**Calculated density, formation energy and mean nearest-neighbour distance of crystals that contain tin**

The table below gives the density, formation energy and mean nearest-neighbour distance of 11 crystals that contain tin, as calculated with PBEsol in the unnamed plane-wave code. The mean atomic mass is listed for reference. It follows from the formula and is not a result of the calculations.

```
crystal              density (g/cm³)  formation energy (eV/atom)  mean nearest-neighbour distance (Å)  mean atomic mass (u)
Ti4InSnC2 (P-6m2)              6.381                     -0.7998                               2.3256                 56.13
Mg3SnTe2S2 (P4/mmm)            4.483                     -0.8149                               2.7489                 63.87
SnC (rock salt)                8.138                      1.1893                               2.3714                 65.36
Cs4GeSnICl11 (Cm)              3.618                     -1.5121                               2.6794                 68.88
Zn6GeSn (Pmm2)                 7.169                      0.1442                               2.6167                 72.95
Ni3Ag2Sn2 (Cm)                 9.200                      0.0114                               2.5071                 89.89
YAgSn (P6_3mc)                 7.617                     -0.6835                               2.8577                105.16
Sn8Te4Se3S (C2/m)              6.355                     -0.3632                               2.9899                108.07
GeSn4 (R-3m)                   5.608                      0.0334                               2.7222                109.49
Ga2HgSn (Cm)                   8.711                      0.0303                               2.7573                114.69
SnPb3 (C2/m)                  10.524                     -0.0017                               3.3681                185.08
```

The mean nearest-neighbour distance is largest for SnPb3 (3.3681 Å) and smallest for Ti4InSnC2 (2.3256 Å). The mean atomic mass and the mean nearest-neighbour distance broadly rise together: the crystals with a higher mean atomic mass mostly have a larger mean nearest-neighbour distance. This does not hold for Ni3Ag2Sn2 and Mg3SnTe2S2. The mean atomic mass of Ni3Ag2Sn2 is higher (89.89 u against 63.87 u), but its mean nearest-neighbour distance is smaller, at 2.5071 Å against 2.7489 Å.